# Comparison of Debye temperature and Poisson's ratio across crystals that contain scandium

The values of Debye temperature and Poisson's ratio shown here for 10 crystals that contain scandium come from PET-MAD-S 1.6 calculations carried out in UPET.

| crystal | structure | elastic Debye temperature (K) | Poisson's ratio |
|---|---|---|---|
| ScAl2GaN4 | R-3m | 917 | 0.2100 |
| Sc2CuAg | P4mm | 303 | 0.3021 |
| LiScSn | half-Heusler | 296 | 0.2792 |
| Sc3InN4 | R-3m | 729 | 0.2148 |
| ScGaP2 | R-3m | 329 | 0.3785 |
| NaScAg2As2 | P-62m | 274 | 0.2870 |
| Sc4AlN5 | R-3m | 921 | 0.1899 |
| Y2Sc2Al3N7 | R-3m | 775 | 0.2262 |
| Sc4GaN5 | R-3m | 790 | 0.2340 |
| Sc3GaN4 | Pmmm | 803 | 0.2161 |

ScGaP2 has the highest Poisson's ratio in the table, at 0.3785, while Sc4AlN5 has the lowest Poisson's ratio, at 0.1899. Crystals with a higher Debye temperature mostly show a lower Poisson's ratio, with some exceptions.

Comparing ScGaP2 and LiScSn shows an exception. The Debye temperature is higher for ScGaP2 (329 K) than for LiScSn (296 K). The Poisson's ratio, however, is higher for ScGaP2 (0.3785) than for LiScSn (0.2792). Averaged over the 6 entries that contain nitrogen, the Poisson's ratio comes to 0.2152, against 0.3117 for the remaining crystals.